# Net spin moment per atom, work function and density of states near the Fermi level of films that contain ruthenium

Here are the net spin moment per atom, work function and density of states near the Fermi level I got for 7 films that contain ruthenium. All values were calculated in VASP 6.6.1 with PBEsol.

```
crystal           crystal structure                     film  net moment per atom (μB)  work function (eV)  DOS within 0.2 eV of the Fermi level (states/eV per atom)
Fe5Co3Ru2(110)                    –  10 Å, Ru at the surface                       2.0               5.136                                                      1.066
CoRu2Sn(110)                Heusler                    4.3 Å                       0.6               4.654                                                      1.618
CoRu(001)                         –  12 Å, Ru at the surface                       0.4               5.137                                                      1.447
TiAl9Co8Ru2(101)                  –  11 Å, Ti at the surface                       0.1               4.012                                                      0.663
In7Tl2Ru3(100)                    –  10 Å, Tl at the surface                       0.1               4.003                                                      0.741
TiAl2Ru2(001)                     –  14 Å, Ti at the surface                       0.1               3.697                                                      0.604
CoRuSiGe(100)                  P2_1                    9.3 Å                       0.0               4.540                                                      0.602
```

Fe5Co3Ru2(110) had the largest net spin moment per atom in the table (2.0 μB), and CoRuSiGe(100) had the smallest net spin moment per atom (0.0 μB). Crystals with a larger net spin moment per atom mostly had a higher density of states near the Fermi level as well. This did not hold for Fe5Co3Ru2(110) compared with CoRu2Sn(110). With a larger net spin moment per atom of 2.0 μB against 0.6 μB, Fe5Co3Ru2(110) still had a lower density of states near the Fermi level, 1.066 states/eV per atom against 1.618 states/eV per atom.